Below are band gap, Debye temperature, effective hole mass and elastic constant C12 for 15 crystals of space group P-4m2. All values come from PBEsol calculations run in VASP.

```
crystal,band gap (eV),elastic Debye temperature (K),hole mass (mₑ),C12 (GPa)
LiInSe2,1.2,197.0,0.4,17
LiIn3As2Se2,0.3,215.7,0.1,20
B2SbP,0.5,635.0,0.2,24
Zn4Te3Se,1.1,233.2,0.2,26
Zn2TeS,0.9,270.7,0.2,29
Cd2TeS,0.4,179.7,0.2,31
Al4As3P,1.2,409.2,0.3,32
Zn3HgSe4,0.4,228.9,0.1,32
Ga3CuP2Se2,0.4,341.3,0.2,34
Mg3HgS4,1.8,258.1,0.6,37
Al3CuP2S2,1.2,454.6,0.6,43
YGaN2,0.4,340.7,1.4,68
TiSnC2,0.6,427.2,0.6,70
Ti2Pt2SiGe,0.9,349.0,0.7,99
ZrTiCo2As2,1.1,473.0,1.1,112
```

- ZrTiCo2As2 and LiInSe2 mark the two ends of the range in elastic constant C12, with 112 GPa and 17 GPa.
- Effective hole mass and elastic constant C12 mostly change together, with larger effective hole masses going along with higher elastic constants C12.
- The trend does not always hold. LiInSe2 has a larger effective hole mass than Zn3HgSe4 (0.4 mₑ against 0.1 mₑ), yet its elastic constant C12 is lower: 17 GPa compared with 32 GPa.
- Averaged over the 3 crystals that contain titanium, the elastic constant C12 is 94 GPa. For the remaining crystals it is 33 GPa.